# Overview of net spin moment per atom and formation energy for crystals of space group Cmmm

I've put the net spin moment per atom and formation energy of 18 crystals of space group Cmmm into the table below. The figures come from PBE+U calculations run in VASP. Just to be clear, the mean atomic masses are not computed results but are simply derived from the formulae.

| crystal | net moment per atom (μB) | formation energy (eV/atom) | mean atomic mass (u) |
|---|---|---|---|
| Sr4TaVO8 | 0.0 | -3.234 | 51 |
| Sr4NbVO8 | 0.0 | -3.149 | 44 |
| La4MnAgO8 | 0.0 | -2.961 | 60 |
| Ba4NbCoO8 | 0.0 | -2.872 | 59 |
| Ba2La2Mn4O11 | 0.8 | -2.809 | 50 |
| K2Nb5FeO15 | 0.2 | -2.758 | 36 |
| K4MnCu3F12 | 0.1 | -2.545 | 31 |
| Ba4CoRuO8 | 0.0 | -2.463 | 60 |
| LiMn2Cu3F12 | 0.3 | -2.367 | 30 |
| EuCoO2 | 0.0 | -2.075 | 61 |
| VMn3O6 | 1.4 | -2.001 | 31 |
| Ca2Ni2CuO5 | 0.0 | -1.854 | 34 |
| Cr2FePtO6 | 1.0 | -1.752 | 45 |
| FeRh3O6 | 0.4 | -1.257 | 46 |
| Gd5In11Co6 | 1.5 | -0.267 | 109 |
| Gd5Re2B2C5 | 2.5 | -0.201 | 89 |
| Gd5V2B7 | 2.7 | 0.043 | 69 |
| Eu4LuMo2B7 | 2.0 | 0.275 | 75 |

- The mean net spin moment per atom is 2.4 μB for the 3 crystals that contain boron and 0.4 μB for all the others.
- If you compare two crystals, the one with the higher formation energy usually has the larger net spin moment per atom as well.
- Ca2Ni2CuO5 goes against this: its formation energy is higher than that of Ba2La2Mn4O11 (-1.854 eV/atom against -2.809 eV/atom), yet its net spin moment per atom is smaller (0.0 μB against 0.8 μB).